# Calculated formation energy and mean nearest-neighbour distance for crystals that contain silicon

We look at 16 crystals that contain silicon. Their formation energy and mean nearest-neighbour distance were calculated with PBEsol. The code was VASP. Mean atomic mass comes from the formula alone. No calculation is needed.

| crystal | formation energy (eV/atom) | mean nearest-neighbour distance (Å) | mean atomic mass (u) |
|---|---|---|---|
| VPt4Si3 (Pm) | -0.53 | 2.4215 | 114.4 |
| WSiGe (Fdd2) | -0.08 | 2.6210 | 94.9 |
| CoIr3Si4 (Pm) | -0.70 | 2.3556 | 93.5 |
| Si2Ge3Sn3 (Cm) | 0.08 | 2.5231 | 78.8 |
| NbNi2PtSi4 (Pm) | -0.46 | 2.3291 | 64.7 |
| ZrNb2PdSi4 (Pm) | -0.59 | 2.5101 | 62.0 |
| SrMnSi (P4/nmm) | -0.31 | 2.6159 | 56.9 |
| ZnFe2Co4Si (P4/mmm) | -0.27 | 2.4004 | 55.1 |
| ZrMo3Si8 (C222) | -0.51 | 2.5426 | 50.3 |
| ZrHfTi2Si8 (Pm) | -0.67 | 2.5213 | 49.2 |
| Co2Ni2Si3Ge (Pm) | -0.55 | 2.2699 | 49.0 |
| BaIn2Si2O8 (P-3) | -2.42 | 1.7699 | 42.4 |
| Na6SiTe (Pmmm) | -0.17 | 2.9042 | 36.7 |
| K4SiSnO6 (P2_1/m) | -1.97 | 2.0873 | 33.3 |
| Mg4SiPbO8 (F-43m) | -2.40 | 1.8954 | 32.9 |
| ZrSi4GeN8 (F-43m) | -0.98 | 1.8986 | 27.7 |

As a rule, a higher formation energy comes with a larger mean nearest-neighbour distance. The rule is not strict. Compare NbNi2PtSi4 with ZrHfTi2Si8. NbNi2PtSi4 has the higher formation energy: -0.46 eV/atom against -0.67 eV/atom. Its mean nearest-neighbour distance is smaller, though: 2.3291 Å against 2.5213 Å.